All values in the table were calculated with PBE using the unnamed code. They cover the elastic constant C44, elastic constant C11 and density of 8 crystals that contain phosphorus.

| crystal | structure | C44 (GPa) | C11 (GPa) | density (g/cm³) |
|---|---|---|---|---|
| Ti2InNi2P | R3m | 67 | 218 | 6.3 |
| Al4SbAs2P | P-42m | 48 | 100 | 3.5 |
| Mg4SiSn3P8 | P3m1 | 18 | 87 | 3.1 |
| ZnSnPF | P4/mmm | 17 | 50 | 5.0 |
| Ge3P4 | P6_3/m | 16 | 70 | 3.4 |
| Sr2SnBiP2 | P4mm | 14 | 70 | 5.2 |
| Ge3Sn3P8 | R-3m | 8 | 85 | 4.4 |
| Cs4PBr | R-3m | 4 | 13 | 3.3 |

- The elastic constant C11 ranges from 13 GPa for Cs4PBr to 218 GPa for Ti2InNi2P.
- Where the elastic constant C44 is higher, the elastic constant C11 is usually higher too.
- Compare ZnSnPF and Ge3Sn3P8: elastic constant C44 17 GPa and 8 GPa, elastic constant C11 50 GPa and 85 GPa. Despite the higher elastic constant C44, ZnSnPF has the lower elastic constant C11.